Crystals that contain sulfur compared by density and mean nearest-neighbour distance

Calculations with PET-MAD-S 1.6+D3(BJ), run in UPET, provide the density and mean nearest-neighbour distance of the 12 crystals that contain sulfur in the table below. The formula alone fixes the mean atomic mass, so this column does not depend on the calculations.

```
crystal    structure  density (g/cm³)  mean nearest-neighbour distance (Å)  mean atomic mass (u)
NaHS          P2_1/m             1.89                               1.7608                 18.69
Mg2Zn3S5         R3m             3.29                               2.3484                 40.51
GeS2        P4_2/nmc             3.38                               2.2346                 45.58
MgCdSeS         P3m1             4.07                               2.5188                 61.94
TiPbSO2       P4/mmm             7.02                               2.2245                 63.83
GeSnSe2S2         Pm             5.03                               2.5197                 68.90
Ta2NiS5         Cmcm             6.14                               2.3340                 72.61
Cd5HgS6           Cm             5.26                               2.5336                 79.58
In2SeS            Pm             5.10                               2.5683                 85.17
Hf2Se3S3          Pm             6.54                               2.4269                 86.26
HfSeS           P3m1             6.78                               2.5828                 96.51
W2Se3S          C2/m             8.77                               2.4646                106.11
```

When we move to crystals whose mean atomic mass is higher, the density mostly becomes higher too. Compare In2SeS with TiPbSO2: the mean atomic mass is 85.17 u for In2SeS and 63.83 u for TiPbSO2, while the density is 5.10 g/cm³ and 7.02 g/cm³. So the crystal with the higher mean atomic mass here has the lower density. Each atom in In2SeS occupies 27.7 Å³, compared with 15.1 Å³ in TiPbSO2. This larger volume per atom outweighs the heavier atoms of In2SeS and makes it the less dense crystal. The results do not tell us whether each of these crystals can be made. Some are known only on paper.